This table covers band gap and mean nearest-neighbour distance for 9 crystals that contain beryllium. The numbers come from calculations. They were run in SIESTA with revPBE.

| crystal | band gap (eV) | mean nearest-neighbour distance (Å) |
|---|---|---|
| La2BeSnO6 (R-3) | 3.400 | 2.04 |
| BeSe (zinc blende) | 3.156 | 2.25 |
| BeSe (wurtzite) | 3.928 | 2.25 |
| ZnBeSe2 (P3m1) | 2.241 | 2.33 |
| BeCd2HgS4 (Pm) | 1.171 | 2.36 |
| BeTe (wurtzite) | 2.967 | 2.45 |
| ZnBeCd2Se4 (Pm) | 1.076 | 2.45 |
| BeTe (zinc blende) | 2.483 | 2.46 |
| BeCd2HgSe4 (Pm) | 0.571 | 2.50 |

Compare the mean nearest-neighbour distance with the band gap. Crystals with a larger mean nearest-neighbour distance mostly have a smaller band gap. This is a tendency, not a rule. Not every pair fits. BeTe (wurtzite) has the larger mean nearest-neighbour distance, 2.45 Å compared with 2.33 Å for ZnBeSe2. Its band gap, 2.967 eV, is larger than the 2.241 eV of ZnBeSe2. Among these crystals, BeCd2HgSe4 has the largest mean nearest-neighbour distance. La2BeSnO6 has the smallest one. ZnBeCd2Se4 and BeTe (zinc blende) are close in mean nearest-neighbour distance, with 2.45 Å and 2.46 Å. They differ clearly in band gap. The values are 1.076 eV and 2.483 eV.

Band gaps from revPBE are usually smaller than measured ones.